Table of minimum direct gap and effective electron mass for crystals that contain cadmium

This table gives calculated minimum direct gap and effective electron mass for 8 crystals that contain cadmium. The method is LDA, and the calculations were done in CP2K. The mean atomic mass comes from the formula alone, not from the calculations.

| crystal | minimum direct gap (eV) | electron mass (mₑ) | mean atomic mass (u) |
|---|---|---|---|
| CdI2 (P6_3mc) | 2.21 | 0.4 | 122 |
| YInCdO4 (R3m) | 1.03 | 0.2 | 54 |
| ZnCd3Te4 (P3m1) | 0.69 | 0.1 | 114 |
| ZnCdSn2O4 (Imm2) | 1.02 | 0.8 | 60 |
| Na2CdCl2F2 (P4/mmm) | 3.63 | 0.4 | 38 |
| ZnCd2Te2Se (Imm2) | 0.54 | 0.1 | 104 |
| KCdCClO3 (P-6m2) | 1.39 | 0.3 | 35 |
| ZnCd2Te3 (Imm2) | 0.83 | 0.1 | 112 |

There is a broad trend in the table. A larger effective electron mass tends to go with a larger minimum direct gap, though not in every case. ZnCdSn2O4 and KCdCClO3 go against this. Although ZnCdSn2O4 has the larger effective electron mass of the two (0.8 mₑ and 0.3 mₑ), its minimum direct gap of 1.02 eV is smaller than the 1.39 eV of KCdCClO3. Crystals that contain tellurium, 3 in all, average 0.1 mₑ in effective electron mass, against 0.4 mₑ for the rest.